**Point defects in crystals that contain chromium: calculated gap between filled and empty levels and maximum atomic spin moment**

The table lists the gap between filled and empty levels and maximum atomic spin moment of 11 point defects in crystals that contain chromium, calculated with r2SCAN+rVV10 in the unnamed code. The structures were not relaxed with the method used here but with r2SCAN.

| crystal | crystal structure | defect | gap between filled and empty levels (eV) | max. spin moment of an atom (μB) |
|---|---|---|---|---|
| CrAl3Cd2S8 | R-3m | S vacancy (next to 3 Al and 1 Cd), cell of 27 atoms | 0.84 | 2.79 |
| CsCrS2 | R-3m | P-doped, cell of 28 atoms | 0.71 | 2.88 |
| ZnCr2O4 | I4_1/amd | N-doped, cell of 28 atoms | 0.47 | 2.40 |
| NaCrS2 | R-3m | P-doped, cell of 28 atoms | 0.44 | 2.81 |
| LiCr3O8 | Pnnm | O vacancy (site 1 of 3), cell of 47 atoms | 0.39 | 2.29 |
| Na2CrO4 | Cmcm | Li interstitial, cell of 29 atoms | 0.11 | 0.62 |
| Cr2F5 | C2/c | Cu interstitial, cell of 29 atoms | 0.02 | 3.06 |
| CrReO4 | P-43m | 12.5% N | 0.00 | 3.16 |
| TaCr3Ag2S8 | R-3m | Cr-on-Ag antisite, cell of 28 atoms | 0.00 | 3.60 |
| CrFeO3 | R-3 | Co-doped, cell of 40 atoms | 0.00 | 3.77 |
| MgMnCr4Se8 | F-43m | Se vacancy (next to 3 Cr and 1 Mn), cell of 27 atoms | 0.00 | 4.41 |

Most crystals with a larger gap between filled and empty levels show a smaller maximum atomic spin moment. An exception appears when P-doped CsCrS2 is compared with the Li interstitial in Na2CrO4. With a gap between filled and empty levels of 0.71 eV against 0.11 eV, P-doped CsCrS2 has the larger gap between filled and empty levels, while its maximum atomic spin moment (2.88 μB) is larger than that of the Li interstitial in Na2CrO4 (0.62 μB). Of all entries, the Se vacancy in MgMnCr4Se8 has the largest maximum atomic spin moment (4.41 μB) and the Li interstitial in Na2CrO4 the smallest maximum atomic spin moment (0.62 μB).